Each row of the table is one of 14 sheets that contain oxygen. The columns give the minimum direct gap and electron affinity. These are results of r2SCAN+rVV10 calculations in VASP 6.6.1. The atomic positions and cells had already been relaxed with PBE+D3(BJ).

```
crystal	form	minimum direct gap (eV)	electron affinity (eV)
Mg4H2O5	single layer	3.289	0.599
AlHO2	3 layers	5.210	0.857
Li4I2O	3 layers	5.243	1.391
MgPbO2	2 layers	2.590	1.960
As2O3	single layer	4.327	2.171
PbO	2 layers	2.959	2.231
SnPbO2	4 layers	1.796	2.507
MgSn2O3	single layer	2.687	2.518
SnO	3 layers	2.387	3.335
Tl2O	4 layers	1.077	3.818
Sb2Te2O	2 layers	0.533	4.164
Si2CO2	3 layers	3.245	4.238
SbBrO	2 layers	2.569	5.042
V2O5	2 layers	2.031	7.412
```

Compare the electron affinity with the minimum direct gap. Where the electron affinity is larger, the minimum direct gap tends to be smaller. An exception is Si2CO2. Its electron affinity of 4.238 eV is larger than the 2.507 eV of SnPbO2. Its minimum direct gap of 3.245 eV is larger than the 1.796 eV of SnPbO2. Sb2Te2O (4.164 eV) and Si2CO2 (4.238 eV) are close in electron affinity. In minimum direct gap they are far apart, at 0.533 eV and 3.245 eV.